### A survey of mean nearest-neighbour distance, density, longitudinal speed of sound and formation energy in crystals that contain oxygen

The table below lists the calculated mean nearest-neighbour distance, density, longitudinal speed of sound and formation energy of 7 crystals that contain oxygen. All values were obtained with SevenNet-0 in SevenNet 0.13.0.

| crystal | structure | mean nearest-neighbour distance (Å) | density (g/cm³) | longitudinal speed of sound (km/s) | formation energy (eV/atom) |
|---|---|---|---|---|---|
| HfGeO4 | P4/nbm | 1.87 | 8.371 | 6.28 | −2.606 |
| BaSrTiPbO6 | Pmm2 | 2.13 | 6.477 | 4.95 | −2.417 |
| CaMg7O2F12 | Pm | 2.03 | 3.112 | 6.61 | −3.326 |
| RuPbO3 | cubic perovskite | 2.17 | 9.232 | 4.59 | −0.928 |
| Os2Sb2O7 | Fd-3m | 2.07 | 9.124 | 5.81 | −1.046 |
| La4SnPb3O4 | I4mm | 2.65 | 7.565 | 3.07 | −2.182 |
| LuAl2BiO6 | R3 | 1.98 | 8.229 | 5.59 | −2.714 |

- The table points to an inverse tendency: the longitudinal speed of sound mostly declines as the mean nearest-neighbour distance grows.
- The tendency does not hold everywhere. For CaMg7O2F12, the mean nearest-neighbour distance is 2.03 Å, above the 1.87 Å of HfGeO4, but the longitudinal speed of sound of CaMg7O2F12, 6.61 km/s, is higher than that of HfGeO4, 6.28 km/s.
- The 3 crystals that contain lead have a mean longitudinal speed of sound of 4.20 km/s, the others one of 6.07 km/s.
- The longitudinal speed of sound ranges from 3.07 km/s for La4SnPb3O4 to 6.61 km/s for CaMg7O2F12.